### Minimum direct gaps computed for crystals that contain sodium

For 10 crystals that contain sodium, the table gives the minimum direct gaps as calculated in GPAW 26.7.0 at the HSE06@PBE level. All structures had been relaxed beforehand with PBEsol. The mean atomic mass was obtained from the formula and is not an output of the runs.

| crystal | structure | mean atomic mass (u) | minimum direct gap (eV) |
|---|---|---|---|
| Na2SnO2 | P2_12_12_1 | 39.34 | 3.26 |
| Na2InAgF6 | Fm-3m | 38.27 | 2.73 |
| Na6AsPSe8 | P-4 | 54.73 | 1.51 |
| NaClO3 | P2_1/m | 21.29 | 6.86 |
| NaSrP | P-62m | 47.19 | 2.15 |
| Na2TaNbO6 | Fm-3m | 41.58 | 3.80 |
| NaNbO3 | Cmcm | 32.78 | 3.63 |
| NaPt2S3 | R-3m | 84.89 | 1.88 |
| Na3Sb | Fm-3m | 47.68 | 1.09 |
| NaHO | Pbcm | 13.33 | 5.21 |

Of all entries, NaClO3 has the largest minimum direct gap (6.86 eV) and Na3Sb the smallest minimum direct gap (1.09 eV). Crystals with a larger minimum direct gap mostly have a lower mean atomic mass. The tendency does not hold for Na2TaNbO6 and Na2InAgF6. Although Na2TaNbO6 has a larger minimum direct gap (3.80 eV against 2.73 eV), its mean atomic mass of 41.58 u is higher than the 38.27 u of Na2InAgF6. Likewise, the mean atomic mass of NaPt2S3 is higher than that of Na3Sb (84.89 u against 47.68 u), even though NaPt2S3 has the larger minimum direct gap, 1.88 eV against 1.09 eV. For the 5 entries that contain oxygen, the mean minimum direct gap comes to 4.55 eV. The other entries average 1.87 eV.

The calculations do not tell us if every crystal here can be made. Some of them have not been made and exist only on paper.